### Computed formation energy and effective electron mass of selected crystals that contain niobium

This table reports calculated formation energy and effective electron mass for 6 crystals that contain niobium. The calculations used r2SCAN in the unnamed code.

```
crystal          formation energy (eV/atom)  electron mass (mₑ)
NbBiO4 (I4_1/a)                       -2.28               1.013
LuNbS4 (I4_1/a)                       -1.42               0.859
Li2TaNbSe6 (R3)                       -0.92               0.525
LaLuNb2S8 (I-4)                       -1.50               1.345
NbGaBr6 (R-3)                         -1.02               0.535
Sr3Nb2O8 (R-3m)                       -3.15               0.448
```

With 1.345 mₑ, LaLuNb2S8 shows the largest effective electron mass of the crystals listed, whereas Sr3Nb2O8 shows the smallest effective electron mass, 0.448 mₑ. The table reveals no consistent connection between formation energy and effective electron mass.